Volume per atom and elastic constant C44 for a set of crystals that contain gallium

The table below lists the volume per atom and elastic constant C44 of 9 crystals that contain gallium, calculated with LDA in CP2K.

```
crystal,structure,volume per atom (Å³),C44 (GPa)
GaInTeSe,P3m1,28.730,10.74
YGa3,Cu3Au type,18.090,45.21
AlGa3P4,P-4m2,19.789,68.75
Al4GaInP6,P3m1,20.723,40.96
Ga3SbAs2,P3m1,24.073,35.64
Al2GaP3,I-4m2,19.913,65.69
Ga2InP3,P3m1,21.402,40.66
GaBi,zinc blende,30.593,31.57
AlGaInP3,P3m1,21.478,39.27
```

In terms of volume per atom, GaBi comes out on top with 30.593 Å³, and YGa3 at the bottom with 18.090 Å³. Where a crystal has a higher elastic constant C44 than another, its volume per atom is in most cases smaller. An exception is found for AlGa3P4 and YGa3: AlGa3P4 has the higher elastic constant C44 of the two (68.75 GPa against 45.21 GPa), yet its volume per atom is larger (19.789 Å³ against 18.090 Å³). Of the crystals listed, 5 contain phosphorus. Their mean volume per atom is 20.661 Å³, against 25.372 Å³ for the remainder.